## Indium-doped crystals: distance to the site's neighbours, change in volume per atom and gap between filled and empty levels

The table below gives the distance to the site's neighbours, change in volume per atom and gap between filled and empty levels of 8 indium-doped crystals. All values were obtained from PBE+D3(BJ) calculations carried out in GPAW.

| crystal | crystal structure | defect | mean distance to neighbours (Å) | change in volume (%) | gap between filled and empty levels (eV) |
|---|---|---|---|---|---|
| MoTeSe | Pmma | In-doped, cell of 24 atoms | 2.86 | 2.574 | 0.00 |
| TiSn3Se8 | P-3m1 | In-doped, cell of 36 atoms | 2.73 | -1.230 | 0.00 |
| Ga4TeSe2S | P3m1 | In-doped, cell of 32 atoms | 2.71 | 1.045 | 0.17 |
| WMoSe4 | P-6m2 | In-doped, cell of 24 atoms | 2.69 | 2.914 | 0.00 |
| SiPbAs2 | R3m | In-doped, −1.5% biaxial strain in the (0001) plane, cell of 28 atoms | 2.68 | 0.007 | 0.00 |
| GaSe | P-6m2 | In-doped, cell of 32 atoms | 2.61 | 1.104 | 0.72 |
| Ga2SeS | P-6m2 | In-doped, cell of 32 atoms | 2.59 | 1.099 | 0.99 |
| GaS | R-3m | In-doped, cell of 28 atoms | 2.53 | 1.376 | 1.36 |

Crystals that contain gallium, of which there are 4, show a mean gap between filled and empty levels of 0.81 eV, against 0.00 eV for the rest of the table. The gap between filled and empty levels broadly decreases as the distance to the site's neighbours increases across the table. The comparison of In-doped Ga4TeSe2S with In-doped SiPbAs2 runs counter to this trend. Although In-doped Ga4TeSe2S has the larger distance to the site's neighbours of the two (2.71 Å against 2.68 Å), its gap between filled and empty levels is larger (0.17 eV against 0.00 eV).